Density and elastic constant C13 of crystals that contain hafnium

The table lists the density and elastic constant C13 of 16 crystals that contain hafnium, calculated with LDA in VASP 6.6.1.

| crystal | structure | density (g/cm³) | C13 (GPa) |
|---|---|---|---|
| HfSi4GeN8 | R3m | 6.1 | 126 |
| HfSiO4 | I-4m2 | 6.8 | 165 |
| HfSiC2 | P3m1 | 7.5 | 140 |
| Hf2SiSnO8 | I-4m2 | 7.5 | 153 |
| BaCaHf2O6 | P4/mmm | 7.7 | 82 |
| Ba3ZrHf2O9 | P4/mmm | 7.9 | 89 |
| HfSe2 | CdI2 type | 8.0 | 7 |
| MgHf2ZnO6 | R3 | 8.1 | 104 |
| HfTi2CN2 | P-3m1 | 8.6 | 184 |
| HfTi2Fe | P4/mmm | 9.1 | 105 |
| ZrHfNi2Sn2 | R3m | 9.6 | 95 |
| HfO2 | rutile | 9.6 | 169 |
| HfO2 | P4_2/nmc | 11.1 | 82 |
| HfNbN2 | P4/mmm | 11.6 | 132 |
| HfB2 | P6/mmm | 11.6 | 142 |
| HfCrW2N2 | P4mm | 15.1 | 193 |

The elastic constant C13 ranges from 7 GPa for HfSe2 to 193 GPa for HfCrW2N2. Here the density and the elastic constant C13 do not vary together in any recognizable way.

Similar densities do not imply similar elastic constants C13. HfSe2 has a density of 8.0 g/cm³ and MgHf2ZnO6 one of 8.1 g/cm³, yet their elastic constants C13 are 7 GPa and 104 GPa. The 4 crystals that contain nitrogen have a mean elastic constant C13 of 159 GPa. For the others the mean is 111 GPa. The volumes from LDA are usually a little below measured values. As a result, the densities are a little too high.